### Change in volume per atom, density of states near the Fermi level and distance to the site's neighbours of point defects in crystals that contain selenium

The following change in volume per atom, density of states near the Fermi level and distance to the site's neighbours values were obtained from VASP 6.6.1 calculations with PBE+D3(BJ). The set comprised 9 point defects in crystals that contain selenium.

```json
[
  {"crystal": "Nb2TeSe3", "crystal structure": "P3m1", "defect": "8.33% Sb, +1% biaxial strain in the (0001) plane", "change in volume (%)": -0.598, "DOS within 0.4 eV of the Fermi level (states/eV per atom)": 0.69, "mean distance to neighbours (Å)": 2.816},
  {"crystal": "TaWSe2S2", "crystal structure": "P-6m2", "defect": "12.5% As", "change in volume (%)": 0.321, "DOS within 0.4 eV of the Fermi level (states/eV per atom)": 0.42, "mean distance to neighbours (Å)": 2.597},
  {"crystal": "TaSe2", "crystal structure": "CdI2 type", "defect": "12.5% P, −2.25% biaxial strain in the (0001) plane", "change in volume (%)": -1.923, "DOS within 0.4 eV of the Fermi level (states/eV per atom)": 0.44, "mean distance to neighbours (Å)": 2.459},
  {"crystal": "VMoSe4", "crystal structure": "P-6m2", "defect": "Cr-doped, cell of 24 atoms", "change in volume (%)": -0.953, "DOS within 0.4 eV of the Fermi level (states/eV per atom)": 0.30, "mean distance to neighbours (Å)": 2.452},
  {"crystal": "NbWSe2S2", "crystal structure": "P-6m2", "defect": "12.5% P", "change in volume (%)": -0.694, "DOS within 0.4 eV of the Fermi level (states/eV per atom)": 0.47, "mean distance to neighbours (Å)": 2.447},
  {"crystal": "TaMoSe4", "crystal structure": "P-6m2", "defect": "P-doped, cell of 24 atoms", "change in volume (%)": -0.690, "DOS within 0.4 eV of the Fermi level (states/eV per atom)": 0.37, "mean distance to neighbours (Å)": 2.437},
  {"crystal": "Pt3Se5S", "crystal structure": "P3m1", "defect": "P-doped, cell of 36 atoms", "change in volume (%)": -0.330, "DOS within 0.4 eV of the Fermi level (states/eV per atom)": 0.23, "mean distance to neighbours (Å)": 2.436},
  {"crystal": "Pb2Se2C", "crystal structure": "I-4m2", "defect": "N-doped, cell of 25 atoms", "change in volume (%)": -0.069, "DOS within 0.4 eV of the Fermi level (states/eV per atom)": 0.33, "mean distance to neighbours (Å)": 2.365},
  {"crystal": "Sc3Se3N", "crystal structure": "P-62m", "defect": "25% C", "change in volume (%)": -0.141, "DOS within 0.4 eV of the Fermi level (states/eV per atom)": 0.17, "mean distance to neighbours (Å)": 2.025}
]
```

As a rule, where the distance to the site's neighbours was larger, the density of states near the Fermi level was higher too. TaWSe2S2 with 12.5% As and NbWSe2S2 with 12.5% P went against this trend. TaWSe2S2 with 12.5% As had the larger distance to the site's neighbours of the two (2.597 Å against 2.447 Å), yet its density of states near the Fermi level was lower: 0.42 states/eV per atom against 0.47 states/eV per atom. Similar distance to the site's neighbours did not mean similar density of states near the Fermi level here: NbWSe2S2 with 12.5% P and P-doped Pt3Se5S had 2.447 Å and 2.436 Å, but 0.47 states/eV per atom and 0.23 states/eV per atom.